**Crystals of space group P4/mmm, with calculated Debye temperature, elastic constant C44 and bulk modulus**

Values of Debye temperature, elastic constant C44 and bulk modulus for 16 crystals of space group P4/mmm. They were calculated in VASP with PBEsol.

| crystal | elastic Debye temperature (K) | C44 (GPa) | bulk modulus (GPa) |
|---|---|---|---|
| Ti4CN3 | 965.52 | 184 | 291.2 |
| TiAlC2 | 811.41 | 86 | 225.5 |
| Ca2TaAlO6 | 648.64 | 84 | 188.7 |
| ZrTaB2 | 526.41 | 101 | 215.6 |
| TaWSi2Ge2 | 510.38 | 186 | 195.1 |
| TaPbNO2 | 451.90 | 96 | 214.8 |
| PtWMo2 | 388.58 | 193 | 300.5 |
| TaNb2Mo3 | 378.23 | 74 | 239.8 |
| LiFePt2 | 294.86 | 78 | 176.8 |
| Hf2AlCu | 293.44 | 79 | 127.5 |
| Y3Zn2Cu | 286.23 | 40 | 69.6 |
| BaSrPCl | 256.64 | 14 | 39.8 |
| LiSb | 205.03 | 6 | 44.4 |
| BaSrBiCl | 172.96 | 9 | 28.7 |
| CsSnI2Br | 132.10 | 5 | 19.3 |
| InCuPb2 | 112.59 | 14 | 56.6 |

The highest bulk modulus is that of PtWMo2, at 300.5 GPa. The lowest bulk modulus is that of CsSnI2Br, at 19.3 GPa. A higher elastic constant C44 mostly goes with a higher bulk modulus in this table. Compare TaWSi2Ge2 with TaNb2Mo3. TaWSi2Ge2 has the higher elastic constant C44 (186 GPa against 74 GPa), but its bulk modulus is lower (195.1 GPa against 239.8 GPa). The mean bulk modulus is 210.8 GPa over the 5 crystals that contain tantalum. Over the others it is 125.4 GPa.